Change in volume per atom and substitution energy across bismuth-doped crystals

The table below lists the change in volume per atom and substitution energy of 11 bismuth-doped crystals, calculated with rev-vdW-DF2 in VASP.

```
crystal,crystal structure,defect,change in volume (%),substitution energy (eV)
Ge2Sn2Te3Se,Pm,"Bi-doped, cell of 32 atoms",-0.671,0.71
GeSb4Te7,P-3m1,"Bi-doped, cell of 36 atoms",-0.457,0.95
PtSnSe4,P2/m,"Bi-doped, cell of 24 atoms",0.685,0.96
GaIn3Te2Se2,P3m1,"Bi-doped, cell of 32 atoms",-0.346,1.21
HfTaTe4,P2/m,"Bi-doped, cell of 24 atoms",-0.155,1.28
Ga3InSe4,P3m1,"Bi-doped, cell of 32 atoms",1.213,1.91
GaInSe2,P3m1,"Bi-doped, cell of 32 atoms",1.524,1.93
TaTeSe,P-6m2,"Bi-doped, cell of 24 atoms",2.127,2.13
Al4TeSe2S,P3m1,"Bi-doped, cell of 32 atoms",2.425,2.87
W4SeS7,P3m1,"Bi-doped, cell of 36 atoms",2.360,3.01
WMo3S8,Imm2,"Bi-doped, cell of 24 atoms",5.320,6.44
```

Crystals with a higher substitution energy mostly have a larger change in volume per atom as well. It does not hold for Bi-doped GaIn3Te2Se2 and Bi-doped PtSnSe4. Here the crystal with the higher substitution energy, Bi-doped GaIn3Te2Se2 (1.21 eV against 0.96 eV), is also the one whose change in volume per atom is smaller (−0.346 % against 0.685 %). The 3 crystals that contain sulfur have a mean substitution energy of 4.11 eV, the others one of 1.39 eV. The highest substitution energy belongs to Bi-doped WMo3S8, and the lowest to Bi-doped Ge2Sn2Te3Se.

All defects here are neutral. Their energies refer to atoms exchanged with the pure elements.